The following table summarizes calculated density of states near the Fermi level, net spin moment per atom and work function for 13 films with (11-20) faces. The calculations employed PBE as implemented in SIESTA. Prior to these calculations, all structures had been relaxed using PBEsol.

```
crystal          crystal structure   film  DOS within 0.2 eV of the Fermi level (states/eV per atom)  net moment per atom (μB)  work function (eV)
CaMn2P2(11-20)               P-3m1  3.7 Å                                                       0.57                     1.306                 3.4
FeNi(11-20)                   R-3m  4.9 Å                                                       1.04                     1.738                 3.8
AlCo(11-20)                WC type  5.4 Å                                                       0.94                     0.372                 3.9
TaCo2Cu(11-20)                P3m1  8.0 Å                                                       1.14                     0.618                 3.9
CoAg(11-20)                WC type  9.3 Å                                                       1.15                     0.875                 4.0
FeCu(11-20)                   R-3m  8.7 Å                                                       0.77                     1.349                 4.0
Cr3Te2Se(11-20)              P-6m2  5.7 Å                                                       0.35                     2.000                 4.1
CoCu(11-20)                WC type  8.6 Å                                                       0.99                     0.828                 4.2
CoRh(11-20)                WC type  5.2 Å                                                       1.31                     1.474                 4.2
NiCu3(11-20)                  R-3m  3.7 Å                                                       0.60                     0.131                 4.3
CoPd(11-20)                WC type  7.9 Å                                                       1.19                     1.133                 4.3
NiPd(11-20)                   R-3m  8.0 Å                                                       1.60                     0.553                 4.4
CoPt(11-20)                WC type  6.7 Å                                                       1.34                     1.155                 4.5
```

The net spin moment per atom ranges from 0.131 μB for NiCu3(11-20) to 2.000 μB for Cr3Te2Se(11-20). A comparison of the net spin moment per atom with the work function yields no discernible pattern across this set.